This table gives the static permittivity, minimum direct gap, electronic permittivity and minimum optical phonon frequency for 12 crystals of space group Pm that contain nitrogen. The values come from calculations with PBEsol, done in the unnamed code.

```
crystal     static relative permittivity  minimum direct gap (eV)  electronic relative permittivity  min. optical phonon at Γ (cm⁻¹)
Hf2GeN4                             12.9                     1.35                             6.506                            32.64
Al5In3N8                            10.3                     1.59                             5.696                            78.84
Al2GaInN4                           10.1                     1.64                             5.651                           114.68
HfSi3Ge2N8                          11.5                     2.64                             5.190                            43.06
ZrSi4GeN8                           10.4                     2.64                             5.152                            65.58
YAl2GaN4                            11.1                     2.66                             5.829                           118.24
Al5Ga3N8                             9.3                     3.16                             5.016                           120.79
ScAl2GaN4                           10.6                     3.32                             5.577                           144.04
Sc3Al5N8                            11.3                     3.42                             5.568                           135.90
GaAl3N4                              9.1                     3.48                             4.861                           171.13
Al5B3N8                             11.6                     3.79                             4.879                           151.11
Si5GeN8                              8.5                     4.14                             4.442                           150.58
```

Of all crystals in the table, GaAl3N4 has the highest minimum optical phonon frequency, at 171.13 cm⁻¹. The lowest minimum optical phonon frequency belongs to Hf2GeN4, at 32.64 cm⁻¹. The table shows a link between the two properties. A larger minimum direct gap mostly comes with a higher minimum optical phonon frequency.

HfSi3Ge2N8 and Al5In3N8 go against this tendency. The minimum direct gap of HfSi3Ge2N8 is larger, 2.64 eV against 1.59 eV. Yet its minimum optical phonon frequency is lower, 43.06 cm⁻¹ against 78.84 cm⁻¹. HfSi3Ge2N8 and YAl2GaN4 have nearly the same minimum direct gap, 2.64 eV and 2.66 eV. Their minimum optical phonon frequency differs clearly, 43.06 cm⁻¹ against 118.24 cm⁻¹. The mean minimum optical phonon frequency is 72.97 cm⁻¹ for the 4 crystals that contain germanium. It is 129.34 cm⁻¹ for the remaining crystals.